For 13 crystals that contain copper, the minimum optical phonon frequency, mean nearest-neighbour distance, elastic constant C44 and formation energy were calculated with MACE-MPA-0, using MACE. The results are given in the table below.

| crystal | min. optical phonon at Γ (cm⁻¹) | mean nearest-neighbour distance (Å) | C44 (GPa) | formation energy (eV/atom) |
|---|---|---|---|---|
| TiCu2Mo (P4mm) | 117 | 2.5903 | 55 | 0.0250 |
| MnNi4Cu3 (I4/mmm) | 103 | 2.5420 | 110 | -0.0151 |
| AlNiCuRu (F-43m) | 142 | 2.5349 | 106 | -0.1674 |
| CuRh2P2I2 (F-43m) | 42 | 2.3879 | 9 | -0.2594 |
| Al2Cu3Rh3 (R-3m) | 66 | 2.5638 | 17 | -0.3013 |
| Al2NiCu (P4mm) | 135 | 2.4764 | 79 | -0.3075 |
| Al3NiCu2 (P-3m1) | 102 | 2.5198 | 38 | -0.3475 |
| Al5Ni4Cu (P-6m2) | 61 | 2.4799 | 79 | -0.3878 |
| GaCu2BS4 (I-42m) | 87 | 2.0884 | 49 | -0.4306 |
| Al2NiCu (P4/mmm) | 134 | 2.5114 | 93 | -0.4311 |
| Cu2GeO4 (I-42m) | 101 | 1.8365 | 33 | -1.0758 |
| GaCu2BiO4 (P-3m1) | 32 | 1.9399 | 18 | -1.0893 |
| Lu2CuO4 (I4/mmm) | 42 | 2.0824 | 17 | -2.8743 |

In most cases, a higher minimum optical phonon frequency goes together with a higher elastic constant C44. One exception: Al3NiCu2 has a higher minimum optical phonon frequency than Al5Ni4Cu (102 cm⁻¹ against 61 cm⁻¹), while the elastic constant C44 of Al3NiCu2 is lower (38 GPa against 79 GPa). Of the crystals in the table, MnNi4Cu3 has the highest elastic constant C44, at 110 GPa, and CuRh2P2I2 has the lowest, at 9 GPa.